Calculated values, PBEsol in VASP 6.6.1: Fermi velocity and density of states near the Fermi level for 6 crystals of space group Cmcm, one row per crystal. All geometries come from an earlier relaxation with PBE. I took the mean atomic mass from the formula, not from the calculations.

| crystal | mean Fermi velocity (×10⁵ m/s) | mean atomic mass (u) | DOS within 0.2 eV of the Fermi level (states/eV per atom) |
|---|---|---|---|
| NbB | 5.8 | 51.86 | 0.242 |
| ZrSi | 4.8 | 59.65 | 0.283 |
| YGe | 4.5 | 80.77 | 0.508 |
| ScGe | 4.4 | 58.79 | 0.518 |
| VB | 3.9 | 30.88 | 0.308 |
| CrB | 3.3 | 31.40 | 0.695 |

I get the lowest Fermi velocity for CrB (3.3 ×10⁵ m/s) and the highest Fermi velocity for NbB (5.8 ×10⁵ m/s). Crystals with a higher Fermi velocity mostly have a lower density of states near the Fermi level, though not in every case. Compare YGe and VB. The Fermi velocity of YGe is higher (4.5 ×10⁵ m/s against 3.9 ×10⁵ m/s), and still its density of states near the Fermi level is higher (0.508 states/eV per atom against 0.308 states/eV per atom).